Listed below are the elastic constant C44, mean nearest-neighbour distance, density and Debye temperature of 14 crystals that contain indium. All values are calculated, with r2SCAN as the method and the unnamed code as the program.

| crystal | structure | C44 (GPa) | mean nearest-neighbour distance (Å) | density (g/cm³) | elastic Debye temperature (K) |
|---|---|---|---|---|---|
| GaInAg2Te4 | I-4 | 21.76 | 2.7037 | 5.84 | 172.41 |
| InAgSe2 | P-4m2 | 18.09 | 2.6250 | 5.64 | 172.51 |
| ScInTe2 | R-3m | 28.81 | 3.0586 | 5.59 | 212.67 |
| AlGaIn2Se6 | P-6m2 | 33.75 | 2.5799 | 5.40 | 240.76 |
| In4CoPd | P4/mmm | 33.29 | 2.6865 | 8.42 | 245.24 |
| InAs | wurtzite | 23.13 | 2.6431 | 5.53 | 245.98 |
| Al2InSbAs2 | P3m1 | 28.99 | 2.5494 | 4.57 | 299.82 |
| AlInAs2 | P-4m2 | 46.46 | 2.5143 | 4.75 | 309.16 |
| AlIn2AsP2 | P3m1 | 32.24 | 2.4794 | 4.40 | 328.88 |
| InN | wurtzite | 50.38 | 2.1616 | 6.86 | 383.28 |
| ScInCu2O4 | P-3m1 | 19.84 | 1.9041 | 5.52 | 401.89 |
| Zr2InC | P6_3/mmc | 80.58 | 2.5224 | 6.98 | 447.31 |
| Sc3InO6 | R3 | 83.70 | 2.0706 | 4.80 | 601.92 |
| Sc5InN6 | P-3m1 | 130.28 | 2.2547 | 5.06 | 786.23 |

- Where the Debye temperature is higher, the mean nearest-neighbour distance is usually smaller.
- One departure from the trend concerns Sc5InN6 and ScInCu2O4. With a Debye temperature of 786.23 K, Sc5InN6 lies above ScInCu2O4 at 401.89 K, but its mean nearest-neighbour distance, 2.2547 Å, is larger than that of ScInCu2O4, 1.9041 Å.
- Likewise, In4CoPd has a higher Debye temperature than InAgSe2 (245.24 K and 172.51 K, respectively), while the mean nearest-neighbour distance of In4CoPd, 2.6865 Å, is larger than the value of 2.6250 Å found for InAgSe2.
- A distinction can be drawn between the 4 crystals that contain scandium, with a mean Debye temperature of 500.68 K, and the rest, with 284.53 K.